In SIESTA, we ran LDA calculations on 17 crystals of three elements. The table holds the resulting formation energy, density of states near the Fermi level and mean nearest-neighbour distance.

| crystal | structure | formation energy (eV/atom) | DOS within 0.2 eV of the Fermi level (states/eV per atom) | mean nearest-neighbour distance (Å) |
|---|---|---|---|---|
| Au3PtSn4 | P2/m | -0.2140 | 0.344 | 2.76 |
| FeIr2Sn | Heusler | 0.1331 | 1.488 | 2.68 |
| TaAl6W | C2/m | -0.2356 | 0.394 | 2.66 |
| Ni3Ag3Sn2 | P-4m2 | 0.0034 | 0.496 | 2.64 |
| NbSn2Se6 | C2/m | -0.4859 | 0.285 | 2.64 |
| Ti3NbSi4 | Pmmm | -0.5795 | 0.568 | 2.57 |
| Ge5Sn2Pb | P3m1 | 0.1131 | 0.104 | 2.53 |
| TiNbSi2 | P4/mmm | -0.4002 | 0.594 | 2.52 |
| Al2Co5Cu | P3m1 | -0.0796 | 0.881 | 2.41 |
| Sc3AlC | Pm-3m | -0.6600 | 0.272 | 2.40 |
| CoPtSi2 | P2_1 | -0.5360 | 0.386 | 2.34 |
| Co2RuSi6 | Immm | -0.4938 | 0.439 | 2.31 |
| MnBe2Co | Heusler | -0.2397 | 0.374 | 2.24 |
| GeSn4C3 | R3m | 0.8219 | 0.188 | 2.24 |
| ZrHf3N4 | C2/m | -2.4221 | 0.292 | 2.23 |
| Ni2SeO | R-3m | -0.3571 | 0.850 | 2.17 |
| TaNbO4 | Cm | -2.7236 | 0.529 | 2.02 |

For these crystals, knowing the density of states near the Fermi level tells you little about the mean nearest-neighbour distance. With 1.488 states/eV per atom, the density of states near the Fermi level of FeIr2Sn is the highest in this table. The density of states near the Fermi level of Ge5Sn2Pb, 0.104 states/eV per atom, is the lowest.